Calculated values of surface energy, minimum direct gap, electron affinity and ionisation energy across films that contain selenium

For 8 films that contain selenium, the surface energy, minimum direct gap, electron affinity and ionisation energy were calculated with r2SCAN using GPAW, and the results are collected in the table below.

```
crystal          crystal structure    film  surface energy (J/m²)  minimum direct gap (eV)  electron affinity (eV)  ionisation energy (eV)
Ca2TeSe(11-20)                 R3m   9.5 Å                  0.409                      3.0                    2.48                   5.395
Zn3Se2S(100)                Cmc2_1  11.7 Å                  0.390                      2.6                    3.53                   6.177
Tl3AsSe2S(010)                  Cm   4.8 Å                  0.229                      2.2                    2.49                   4.708
MgCd2Te2Se(010)                 Cm  11.2 Å                  0.330                      2.1                    3.74                   5.869
MgCdSe2(11-20)                R-3m   3.9 Å                  0.468                      1.7                    3.92                   5.609
ZnHgSe2(11-20)                 R3m   6.2 Å                  0.280                      1.5                    4.23                   5.769
Ag3PSe4(100)                Pmn2_1  11.8 Å                  0.267                      1.4                    4.17                   5.388
CdCu2GeSe4(100)              I-42m  14.3 Å                  0.701                      0.8                    4.99                   5.763
```

Of the crystals listed, Ca2TeSe(11-20) has the largest minimum direct gap (3.0 eV) and CdCu2GeSe4(100) the smallest (0.8 eV). Sorting the table by electron affinity shows the minimum direct gap generally decreasing, with some exceptions.

The tendency does not hold for Zn3Se2S(100) and Tl3AsSe2S(010). The electron affinity is 3.53 eV for Zn3Se2S(100) and 2.49 eV for Tl3AsSe2S(010), while the minimum direct gap is 2.6 eV and 2.2 eV respectively, so the minimum direct gap of Zn3Se2S(100) is larger. Averaged over the 3 crystals that contain cadmium, the minimum direct gap is 1.5 eV. The remaining crystals average 2.1 eV.